For this report I calculated the change in volume per atom and distance to the site's neighbours of 6 vanadium-doped crystals, using CHGNet 0.3.0 in the chgnet package, and the results are gathered in the table below.

| crystal | crystal structure | defect | change in volume (%) | mean distance to neighbours (Å) |
|---|---|---|---|---|
| Ti5Ge3O | P6_3/mcm | V-doped, cell of 36 atoms | −0.957 | 2.60 |
| ZrAlB4 | Pmmm | V-doped, +1% biaxial strain in the (001) plane, cell of 24 atoms | −2.299 | 2.41 |
| TaC | rock salt | V-doped, cell of 32 atoms | −1.014 | 2.20 |
| Ba2TiPbO6 | P4mm | V-doped, cell of 40 atoms | 0.437 | 1.86 |
| WMoO6 | P4mm | V-doped, −1.5% biaxial strain in the (001) plane, cell of 32 atoms | 1.063 | 1.82 |
| NbSi2BiO8 | I-4m2 | V-doped, cell of 36 atoms | 2.565 | 1.74 |

The data suggest that the change in volume per atom tends to decrease as the distance to the site's neighbours increases, even if not every crystal follows this. V-doped Ti5Ge3O and V-doped ZrAlB4 are a case where the tendency fails, since V-doped Ti5Ge3O has the larger distance to the site's neighbours (2.60 Å compared with 2.41 Å) but a change in volume per atom that is larger (−0.957 % compared with −2.299 %). Of the crystals in the table, V-doped NbSi2BiO8 has the largest change in volume per atom (2.565 %) and V-doped ZrAlB4 has the smallest change in volume per atom (−2.299 %).